## Films with (10-10) faces: minimum direct gap and ionisation energy

The table below lists minimum direct gap and ionisation energy for 6 films with (10-10) faces, calculated with PW91 in SIESTA.

<table>
<tr><th>crystal</th><th>crystal structure</th><th>film</th><th>minimum direct gap (eV)</th><th>ionisation energy (eV)</th></tr>
<tr><td>BaNaP(10-10)</td><td>P-62m</td><td>13.6 Å</td><td>0.84</td><td>1.716</td></tr>
<tr><td>Zn3TeS2(10-10)</td><td>–</td><td>10 Å, Te at the surface</td><td>0.89</td><td>4.236</td></tr>
<tr><td>ZnO(10-10)</td><td>wurtzite</td><td>8.4 Å</td><td>1.24</td><td>5.964</td></tr>
<tr><td>ZnS(10-10)</td><td>–</td><td>10 Å, S at the surface</td><td>2.49</td><td>6.073</td></tr>
<tr><td>KAgBr2(10-10)</td><td>P-3m1</td><td>3.7 Å</td><td>2.73</td><td>5.467</td></tr>
<tr><td>Rb2SnF6(10-10)</td><td>P-3m1</td><td>10.7 Å</td><td>4.91</td><td>7.288</td></tr>
</table>

The data show that a higher ionisation energy is usually found alongside a larger minimum direct gap. An exception is found in KAgBr2(10-10) and ZnO(10-10): the minimum direct gap of KAgBr2(10-10) is larger (2.73 eV against 1.24 eV), but its ionisation energy of 5.467 eV is lower than the 5.964 eV of ZnO(10-10). The largest minimum direct gap in the table is that of Rb2SnF6(10-10), at 4.91 eV, and the smallest is that of BaNaP(10-10), at 0.84 eV.